Calculated band gap on the k-point mesh and net spin moment per atom of crystals of space group R-3m

The band gap on the k-point mesh and net spin moment per atom of 11 crystals of space group R-3m were calculated with r2SCAN in VASP 6.6.1 and are tabulated below. Structures had previously been relaxed with PBE+U. Zero stands for any gap under 0.1 eV. Unlike the other quantities, the mean atomic mass is taken from the formula rather than calculated.

```
crystal	gap on the k-point mesh (eV)	net moment per atom (μB)	mean atomic mass (u)
Mn3Pb2O8	1.4	0.7	54
Cs2MnSe2O6	3.4	0.0	52
Cs4ZnNi3F12	2.9	0.3	50
Cs2Ni3AgF12	0.2	0.2	43
Cd2FeNi3O8	0.0	0.6	42
Cr3NiAg2O8	0.0	0.6	40
Y4V3SnO14	0.3	0.1	39
Mn6GaO8	0.0	1.7	35
Ca5HfMn4O15	1.4	0.0	34
K2SrMn2F8	3.1	0.0	33
Li2Mn3RhO8	0.0	0.7	29
```

In most cases the band gap on the k-point mesh is smaller where the net spin moment per atom is larger. Mn3Pb2O8 departs from this: its net spin moment per atom is larger than that of Cs2Ni3AgF12 (0.7 μB against 0.2 μB), yet its band gap on the k-point mesh is larger (1.4 eV against 0.2 eV).